The table lists the formation energy and mean nearest-neighbour distance of 9 crystals of space group P6_3/mmc that contain carbon, calculated with SevenNet-l3i5 in SevenNet 0.13.0.

```
crystal   formation energy (eV/atom)  mean nearest-neighbour distance (Å)
Hf2InC                         −0.75                                2.496
Zr2InC                         −0.73                                2.534
Ti2InC                         −0.73                                2.358
Hf2Al3C4                       −0.57                                2.105
V2GaC                          −0.55                                2.194
Zr2Al3C4                       −0.52                                2.119
V2GeC                          −0.52                                2.189
LiBC                           −0.43                                1.847
NaBC                           −0.06                                1.970
```

Where the mean nearest-neighbour distance is larger, the formation energy is mostly lower. The tendency fails for V2GeC compared with Hf2Al3C4: mean nearest-neighbour distance 2.189 Å against 2.105 Å, yet formation energy −0.52 eV/atom against −0.57 eV/atom, so its formation energy is higher despite its larger mean nearest-neighbour distance.

The mean nearest-neighbour distance is largest for Zr2InC and smallest for LiBC, at 2.534 Å and 1.847 Å. The mean nearest-neighbour distance shows no steady trend down the group: Ti2InC 2.358 Å, Zr2InC 2.534 Å, Hf2InC 2.496 Å.